# Maximum atomic spin moment and maximum gap near the Fermi level, computed for point defects in crystals that contain oxygen

Below you'll find the maximum atomic spin moment and maximum gap near the Fermi level of 12 point defects in crystals that contain oxygen. Everything was calculated in the unnamed code at the HSEsol level. All structures had already been relaxed with PBEsol before these calculations.

| crystal | crystal structure | defect | max. spin moment of an atom (μB) | max. gap near the Fermi level (eV) |
|---|---|---|---|---|
| La5YO9 | Cm | Li interstitial, cell of 31 atoms | 0.031 | 4.063 |
| Si3CO8 | C2 | In-doped, cell of 48 atoms | 0.341 | 5.732 |
| CaSO4 | Pmn2_1 | Ca vacancy, cell of 23 atoms | 0.360 | 6.665 |
| ZnGa2O4 | spinel | Ga vacancy, cell of 27 atoms | 0.433 | 2.216 |
| HfO2 | Pca2_1 | Nb-doped, cell of 24 atoms | 0.473 | 3.222 |
| LuScSi2O7 | C2 | Al-doped, cell of 44 atoms | 0.478 | 5.393 |
| MgZnO2 | R3m | Mg vacancy, cell of 27 atoms | 0.578 | 2.552 |
| SiO2 | rutile | 6.25% N, +1% biaxial strain in the (001) plane | 0.598 | 4.274 |
| ZrTiPb2O6 | Pmm2 | N-doped, cell of 40 atoms | 0.606 | 1.645 |
| YAlIn2O6 | R3 | 14.3% Ce | 0.910 | 3.074 |
| Ni3TeO6 | R3 | Cl-doped, cell of 40 atoms | 1.697 | 1.149 |
| Li2V2MnFeO8 | C2/m | O vacancy (next to 1 Fe, 1 Li and 1 V), cell of 41 atoms | 4.050 | 1.653 |

- Crystals with a larger maximum gap near the Fermi level mostly have a smaller maximum atomic spin moment.
- SiO2 with 6.25% N and the Ga vacancy in ZnGa2O4 don't follow the trend. The maximum gap near the Fermi level of SiO2 with 6.25% N is 4.274 eV, that of the Ga vacancy in ZnGa2O4 2.216 eV, yet SiO2 with 6.25% N has the larger maximum atomic spin moment: 0.598 μB against 0.433 μB.
- The O vacancy in Li2V2MnFeO8 has the largest maximum atomic spin moment here, 4.050 μB. At the other end is the Li interstitial in La5YO9, with 0.031 μB.
- If you only looked at maximum gap near the Fermi level, you'd call N-doped ZrTiPb2O6 (1.645 eV) and the O vacancy in Li2V2MnFeO8 (1.653 eV) alike. Their maximum atomic spin moment of 0.606 μB and 4.050 μB says otherwise.